# Calculated density and formation energy across crystals that contain silver

Listed below are 6 crystals that contain silver, each with its density and formation energy as calculated with r2SCAN in VASP.

```
crystal,structure,density (g/cm³),formation energy (eV/atom)
BeAg2SiS4,P1,4.119,-0.632
HfAg3,P6_3/mmc,11.351,0.183
CsRbAg2F6,I422,5.357,-2.093
AgAuSn8,C222,8.127,0.088
Zn2Ag4Si2S5O3,P1,4.828,-0.990
AlCuAg,Imma,7.563,-0.111
```

A higher formation energy is, for the most part, accompanied by a higher density. For BeAg2SiS4, the formation energy of -0.632 eV/atom exceeds the -2.093 eV/atom of CsRbAg2F6, yet its density is lower, 4.119 g/cm³ against 5.357 g/cm³, contrary to the trend. Across the table, the formation energy is highest for HfAg3 (0.183 eV/atom) and lowest for CsRbAg2F6 (-2.093 eV/atom).